For 9 crystals that contain tellurium, the densities of states near the Fermi level were calculated with HSE06, using VASP, and are collected in the table that follows. The structures on which these results rest had been relaxed with r2SCAN beforehand. The column of mean atomic masses is derived from the formulas and not from the calculations.

| crystal | structure | DOS within 0.2 eV of the Fermi level (states/eV per atom) | mean atomic mass (u) |
|---|---|---|---|
| BeTe | NiAs type | 0.095 | 68 |
| Li3SbTe4 | Cmmm | 0.170 | 82 |
| Ag4TeSe5 | I4/m | 0.425 | 95 |
| GeSb2Te2Se2 | R-3m | 0.429 | 104 |
| In2TeSe | R-3m | 0.447 | 109 |
| ZnInBiTe | R3m | 0.016 | 129 |
| Au4TeSe5 | I4/m | 0.350 | 131 |
| GaHgTe2 | I4/mcm | 0.319 | 131 |
| HfTe | NiAs type | 0.238 | 153 |

The highest density of states near the Fermi level in the table belongs to In2TeSe (0.447 states/eV per atom), the lowest to ZnInBiTe (0.016 states/eV per atom). No clear tendency links the density of states near the Fermi level with the mean atomic mass in this set of crystals. The mean density of states near the Fermi level is 0.413 states/eV per atom among the 4 crystals that contain selenium and 0.168 states/eV per atom among the rest.